**Results for crystals that contain oxygen: density and band gap**

We calculated the density and band gap of 8 crystals that contain oxygen with PBE, using Quantum ESPRESSO, and collect the values below.

| crystal | density (g/cm³) | band gap (eV) |
|---|---|---|
| Hf2TiNbO8 (P-42m) | 7.98 | 0.000 |
| LaInPdO4 (I4mm) | 7.26 | 0.000 |
| Hg2Ir2O7 (Fd-3m) | 10.87 | 0.000 |
| HgAs2O6 (P-31m) | 6.75 | 0.522 |
| NaCuO (I4/mmm) | 3.63 | 1.264 |
| NaLiO (I4/mmm) | 1.63 | 1.637 |
| ZrSiO4 (P-4m2) | 4.82 | 2.151 |
| Na4SiGeO6 (Cm) | 2.86 | 3.278 |

At the top of the density range stands Hg2Ir2O7 with 10.87 g/cm³. At the bottom stands NaLiO with 1.63 g/cm³. The table shows a tendency for the density to drop as the band gap rises.

ZrSiO4 and NaCuO go against this tendency. ZrSiO4 has the larger band gap (2.151 eV against 1.264 eV), yet its density, 4.82 g/cm³, is higher than that of NaCuO, 3.63 g/cm³. The 3 crystals that contain sodium have a mean density of 2.71 g/cm³, the others one of 7.54 g/cm³. Calculations of this kind do not show whether all of these crystals can be made. Some exist only on paper.